## Crystals of space group P3m1: calculated mean nearest-neighbour distance and density

Using GPAW 26.7.0 at the PBEsol+D3(BJ) level, we calculated the mean nearest-neighbour distance and density of 18 crystals of space group P3m1. The results are tabulated below. The mean atomic mass in the table is not a calculated result but follows directly from the chemical formula.

```
crystal    mean atomic mass (u)  mean nearest-neighbour distance (Å)  density (g/cm³)
NaLiS2                       24                               2.4092            2.166
AlGa2P3                      43                               2.3522            3.570
Al4TeSe2S                    53                               2.4558            3.681
Ca2SbI                       82                               3.0314            3.798
GaBP2                        36                               2.0675            3.821
ZnSiAsP                      50                               2.2680            4.202
Al2GaAs3                     58                               2.4386            4.310
GaAlAs2                      62                               2.4373            4.577
GaAlN2                       31                               1.9073            4.694
Al2GaSb3                     81                               2.6290            4.821
In2BAsP2                     63                               2.2663            5.036
B3SbAsP                      43                               2.0265            5.171
Ga4TeSe2S                    75                               2.4455            5.247
GaB2As3                      53                               2.1114            5.442
In3SbAsP                     95                               2.5936            5.620
Ga2InSb3                    103                               2.6444            5.813
ZnPbAsP                      95                               2.4497            6.613
Hg2PI                       140                               2.5811            7.729
```

Hg2PI tops the table for density with 7.729 g/cm³, while NaLiS2 comes last with 2.166 g/cm³. Sorting the table by density shows the mean atomic mass generally increasing as well, with some exceptions. B3SbAsP and Ca2SbI go against this tendency. B3SbAsP has the higher density (5.171 g/cm³ against 3.798 g/cm³), yet its mean atomic mass is lower (43 u against 82 u). Ca2SbI is the less dense of the two even though its atoms are heavier. The reason is that they take up more room, with a volume per atom of 35.94 Å³ against 13.92 Å³ for B3SbAsP. Another such case is GaAlN2. Its density is higher than that of Al4TeSe2S (4.694 g/cm³ and 3.681 g/cm³ respectively), yet its mean atomic mass is lower (31 u as opposed to 53 u). The heavier atoms of Al4TeSe2S are outweighed by the space they occupy: the volume per atom is 23.99 Å³ for Al4TeSe2S and 11.03 Å³ for GaAlN2. This is why Al4TeSe2S is less dense than GaAlN2.